This exercise uses 15 crystals that contain cobalt. Their formation energy and density come from calculations with SevenNet-l3i5 in SevenNet.

```
crystal	structure	formation energy (eV/atom)	density (g/cm³)
VCo2NiSi2	P2_1/m	-0.560	6.806
Co3NiSi8	Cmmm	-0.482	4.946
CoNi3Si8	P4/mmm	-0.402	4.830
CoNi3Si8	Imma	-0.400	4.834
Al4Co2NiCuRu4	C2/m	-0.354	8.184
MgCo6Ge6	P6/mmm	-0.261	7.871
AlCoCu	Pm	-0.200	6.833
Fe3CoNiPd	Cm	-0.069	8.841
CoNiPt2	Cm	-0.059	15.697
MnFe3CoPd3	Pmm2	-0.056	9.212
Co2Pd	P-6m2	0.054	9.776
Co2Ru	C2/m	0.067	9.987
Co6Cu	Cmcm	0.168	8.617
MnCoIr	Imma	0.216	12.318
CoAu2Rh	C2/m	0.244	14.817
```

Sort the crystals by density. The formation energy then mostly grows as well. So a higher density tends to mean a higher formation energy. The trend has exceptions. One is CoNiPt2. Its density is 15.697 g/cm³, above the 8.617 g/cm³ of Co6Cu. But its formation energy, -0.059 eV/atom, is lower than the 0.168 eV/atom of Co6Cu. CoNiPt2 has the highest density in the table, 15.697 g/cm³. The lowest density belongs to CoNi3Si8 (P4/mmm), with 4.830 g/cm³.